Calculated distance to the site's neighbours and change in volume per atom of point defects in crystals that contain palladium

The table below lists the distance to the site's neighbours and change in volume per atom of 9 point defects in crystals that contain palladium, calculated with PBEsol in VASP.

```
crystal     crystal structure                                              defect  mean distance to neighbours (Å)  change in volume (%)
AuPd                     R-3m  6.25% Ag, +0.8% biaxial strain in the (0001) plane                             2.81                 -0.12
LaCu4Pd                   R3m                          Au-doped, cell of 24 atoms                             2.81                  0.91
LiAl2AgPd4               R-3m                          Cu-doped, cell of 32 atoms                             2.78                 -1.26
SrPd2             cubic Laves                          Ag-doped, cell of 24 atoms                             2.76                  1.02
In7Pd3                  Im-3m                          Sn-doped, cell of 40 atoms                             2.74                  0.11
PdIr5                   P-3m1                                            11.1% Pt                             2.73                  0.05
LaPd2Ge2               I4/mmm                                              10% Ga                             2.51                  0.02
Pd2Si                   P-62m                          Ge-doped, cell of 27 atoms                             2.51                  0.81
PdIrGe                 P4/nmm                          Zn-doped, cell of 24 atoms                             2.42                  0.63
```

The distance to the site's neighbours and the change in volume per atom of these crystals show no evident connection. Of the crystals listed, Ag-doped SrPd2 has the largest change in volume per atom, at 1.02 %, and Cu-doped LiAl2AgPd4 has the smallest, at -1.26 %.